Table of density and volume per atom for crystals of two elements

Below are the density and volume per atom of 10 crystals of two elements. These were computed, not measured. We used PBEsol+rVV10 as run in VASP. No calculation was needed for the mean atomic mass. The formula fixed it.

| crystal | structure | density (g/cm³) | volume per atom (Å³) | mean atomic mass (u) |
|---|---|---|---|---|
| TaN | NiAs type | 15.27 | 10.60 | 97.5 |
| InPd | CsCl type | 10.78 | 17.04 | 110.6 |
| TaS2 | CdI2 type | 7.34 | 18.47 | 81.7 |
| SnO2 | rutile | 6.86 | 12.16 | 50.2 |
| SnS | CsCl type | 5.94 | 21.09 | 75.4 |
| BeTe | zinc blende | 5.15 | 22.01 | 68.3 |
| GaP | wurtzite | 4.18 | 20.00 | 50.3 |
| Mg3Sb2 | P-3m1 | 4.09 | 25.71 | 63.3 |
| BN | zinc blende | 3.52 | 5.86 | 12.4 |
| GaF | zinc blende | 3.50 | 21.06 | 44.4 |

The density was highest for TaN (15.27 g/cm³) and lowest for GaF (3.50 g/cm³). Mean atomic mass and density tended to rise together. A higher mean atomic mass usually came with a higher density. Compare BeTe with SnO2. The mean atomic mass of BeTe was 68.3 u, that of SnO2 was 50.2 u. The density came to 5.15 g/cm³ and 6.86 g/cm³. So the density of BeTe was lower, against the tendency. More room per atom made BeTe the less dense crystal. Its volume per atom was 22.01 Å³, against 12.16 Å³ for SnO2. The heavier atoms of BeTe did not outweigh this. Density is mean atomic mass over volume per atom.